Each row of the table belongs to one of 8 nickel-doped crystals and shows its change in volume per atom and distance to the site's neighbours, as the unnamed code calculates them with r2SCAN.

| crystal | crystal structure | defect | change in volume (%) | mean distance to neighbours (Å) |
|---|---|---|---|---|
| BaTiO3 | P6_3/mmc | Ni-doped, cell of 30 atoms | -1.82 | 1.9356 |
| AlN | wurtzite | Ni-doped, cell of 72 atoms | 0.19 | 1.9411 |
| LaAlO3 | R-3c | Ni-doped, cell of 70 atoms | 0.35 | 1.9413 |
| Ge | P6_3/mmc | Ni-doped, cell of 32 atoms | -1.11 | 2.2846 |
| MgSe | zinc blende | Ni-doped, cell of 54 atoms | -0.80 | 2.4337 |
| Co | fcc | Ni-doped, cell of 27 atoms | -0.16 | 2.4815 |
| AlPt | P2_13 | Ni-doped, cell of 64 atoms | -0.45 | 2.5712 |
| Ag | fcc | Ni-doped, cell of 27 atoms | -1.59 | 2.8402 |

Of all entries, Ni-doped LaAlO3 has the largest change in volume per atom, at 0.35 %, and Ni-doped BaTiO3 the smallest change in volume per atom, at -1.82 %. We find no clear pattern between the change in volume per atom and the distance to the site's neighbours in these crystals.